**Mean nearest-neighbour distances across crystals of two elements**

Computed with r2SCAN (GPAW): mean nearest-neighbour distances for 9 crystals of two elements. The mean atomic mass column is taken from the formula, not calculated.

| crystal | mean nearest-neighbour distance (Å) | mean atomic mass (u) |
|---|---|---|
| V3Pb (P6_3/mmc) | 2.5998 | 90.0 |
| ReW7 (P-4m2) | 2.5919 | 184.1 |
| ZnAg (Fd-3m) | 2.7381 | 86.6 |
| Si5C (P-3m1) | 2.1668 | 25.4 |
| Nb3Sn (Pm-3n) | 2.7296 | 99.4 |
| SiGe (Pmm2) | 2.3892 | 50.4 |
| Si11C (C222) | 2.3762 | 26.7 |
| SrTl (CsCl type) | 3.5223 | 146.0 |
| GaCd (Pnma) | 2.7600 | 91.1 |

- Where the mean nearest-neighbour distance is larger, the mean atomic mass is mostly higher as well.
- One exception is ZnAg. Its mean nearest-neighbour distance is larger than that of ReW7 (2.7381 Å vs 2.5919 Å), but its mean atomic mass is lower (86.6 u vs 184.1 u).
- SrTl has the largest mean nearest-neighbour distance (3.5223 Å), Si5C the smallest (2.1668 Å).